**Films that contain zinc, surface energy and mean nearest-neighbour distance**

The 17 films that contain zinc in the table are listed with their surface energy and mean nearest-neighbour distance. These were obtained from calculations with PET-OMat-S in UPET.

| crystal | crystal structure | film | surface energy (J/m²) | mean nearest-neighbour distance (Å) |
|---|---|---|---|---|
| Zn5TeSe2S2(100) | I-4m2 | 8.1 Å | 0.29 | 2.396 |
| ZnSb(001) | Pbca | 4.0 Å | 0.29 | 2.592 |
| ZnSe(110) | zinc blende | 12.0 Å | 0.31 | 2.444 |
| ZnCuS2(11-20) | P3m1 | 3.7 Å | 0.34 | 2.203 |
| MnZnSO(11-20) | P3m1 | 3.6 Å | 0.40 | 2.012 |
| Li2Zn(11-20) | R3m | 7.1 Å | 0.48 | 2.655 |
| CaHfZnIr(110) | F-43m | 9.4 Å | 0.55 | 2.720 |
| Mg2Zn(10-10) | P-62m | 9.3 Å | 0.62 | 2.802 |
| LiZn(111) | Fd-3m | 14.2 Å | 0.64 | 2.613 |
| ZnNiSn2(10-10) | P-3m1 | 3.7 Å | 0.69 | 2.564 |
| Li2ZnSi3(11-20) | P3m1 | 6.1 Å | 0.80 | 2.489 |
| ZnSnN2(11-20) | P3m1 | 3.4 Å | 0.94 | 1.952 |
| Sc2ZnAl(110) | Heusler | 4.7 Å | 1.26 | 2.851 |
| ZnNiCuPt(110) | Pmm2 | 6.5 Å | 1.36 | 2.569 |
| Zn2Cu5(11-20) | R-3m | 5.3 Å | 1.38 | 2.478 |
| ZnBe6Ni(11-20) | R-3m | 3.7 Å | 1.54 | 2.181 |
| ZnSiN2(100) | Pna2_1 | 7.9 Å | 1.82 | 1.756 |

Mean surface energy: 0.34 J/m² for the 3 crystals that contain sulfur, 0.91 J/m² for the rest. In this table, the surface energy and the mean nearest-neighbour distance show no clear relation.